Crystals that contain nickel, with calculated longitudinal speed of sound, Young's modulus and volume per atom

For 14 crystals that contain nickel, the longitudinal speed of sound, Young's modulus and volume per atom were calculated with EAM, using LAMMPS. The results are given in the following table.

| crystal | structure | longitudinal speed of sound (km/s) | Young's modulus (GPa) | volume per atom (Å³) |
|---|---|---|---|---|
| FeCoNi2 | Cmmm | 5.38 | 173.06 | 11.097 |
| FeCoNiCu | Pmm2 | 4.97 | 145.94 | 11.416 |
| FeNi2Pt | Pmma | 4.40 | 146.85 | 11.651 |
| Co6NiPd | Pmn2_1 | 5.29 | 160.34 | 11.657 |
| FeNi4Pd | P-3m1 | 4.98 | 155.75 | 11.835 |
| Ni2CuPt | P3m1 | 4.16 | 143.70 | 11.895 |
| Fe2NiPt | R-3m | 4.12 | 117.49 | 11.964 |
| FeNi4Pt3 | I4/mmm | 4.25 | 148.79 | 11.983 |
| CoNiPt | P4/nmm | 4.31 | 154.11 | 12.022 |
| NiCu7Ag2Pt2 | Pmm2 | 3.78 | 101.00 | 12.895 |
| FeNiPd2 | P2/m | 4.79 | 136.95 | 13.249 |
| NiPdPt2 | Pmmm | 4.46 | 173.01 | 13.819 |
| NiMo2 | I4/mcm | 6.55 | 327.89 | 14.191 |
| Ta8NiPt3 | P422 | 3.88 | 149.44 | 17.198 |

Of all entries, NiMo2 has the highest Young's modulus (327.89 GPa) and NiCu7Ag2Pt2 the lowest (101.00 GPa). In general, the longitudinal speed of sound is higher where the Young's modulus is higher. Compared with FeNiPd2, Ta8NiPt3 has a higher Young's modulus, 149.44 GPa against 136.95 GPa. Its longitudinal speed of sound, however, is lower: 3.88 km/s against 4.79 km/s.